## Computed static permittivity, maximum zone-centre phonon frequency without LO shift and minimum optical phonon frequency for a set of crystals that contain oxygen

The 6 crystals that contain oxygen below are listed with their static permittivity, maximum zone-centre phonon frequency without LO shift and minimum optical phonon frequency, computed by LDA in VASP 6.6.1.

| crystal | structure | static relative permittivity | max. phonon at Γ, no LO shift (cm⁻¹) | min. optical phonon at Γ (cm⁻¹) |
|---|---|---|---|---|
| CeO2 | I4_1/amd | 19.69 | 483 | 111.11 |
| LuAlO3 | R32 | 15.13 | 711 | 141.33 |
| AlGa2InO6 | R3 | 13.06 | 683 | 156.92 |
| Si2N2O | Cmc2_1 | 6.19 | 1078 | 175.49 |
| HfSiO4 | I-4m2 | 13.38 | 822 | 179.02 |
| MgGeO3 | R-3 | 10.09 | 706 | 205.69 |

No crystal in the table exceeds CeO2 in static permittivity (19.69), and none falls below Si2N2O (6.19). Crystals with a higher minimum optical phonon frequency tend to have a lower static permittivity. Counter to this, HfSiO4 combines a higher minimum optical phonon frequency than AlGa2InO6 (179.02 cm⁻¹ against 156.92 cm⁻¹) with a higher static permittivity (13.38 against 13.06).